A table of 8 crystals of space group Cmmm is given below, with the density, density of states near the Fermi level and mean nearest-neighbour distance of each. These quantities were computed with TPSS, and VASP was used for the calculations.

| crystal | density (g/cm³) | DOS within 0.2 eV of the Fermi level (states/eV per atom) | mean nearest-neighbour distance (Å) |
|---|---|---|---|
| HfSi | 10.0 | 0.417 | 2.725 |
| CuIr | 15.8 | 0.984 | 2.579 |
| Ti2Nb2CN3 | 6.6 | 0.403 | 2.160 |
| CoCu | 9.1 | 0.817 | 2.423 |
| NaLiTa2S6 | 4.7 | 0.183 | 2.511 |
| TaAg | 13.8 | 0.663 | 2.743 |
| InWO4 | 8.1 | 0.202 | 1.998 |
| NaLiTa2Se6 | 6.1 | 0.229 | 2.637 |

- As a rule, crystals with a higher density are seen to have a higher density of states near the Fermi level as well, although there are exceptions.
- An exception to this tendency is formed by HfSi and CoCu. The density of HfSi is higher (10.0 g/cm³ against 9.1 g/cm³), yet its density of states near the Fermi level (0.417 states/eV per atom) is lower than that of CoCu (0.817 states/eV per atom).
- The highest density of states near the Fermi level in the table is found for CuIr (0.984 states/eV per atom), and the lowest density of states near the Fermi level for NaLiTa2S6 (0.183 states/eV per atom).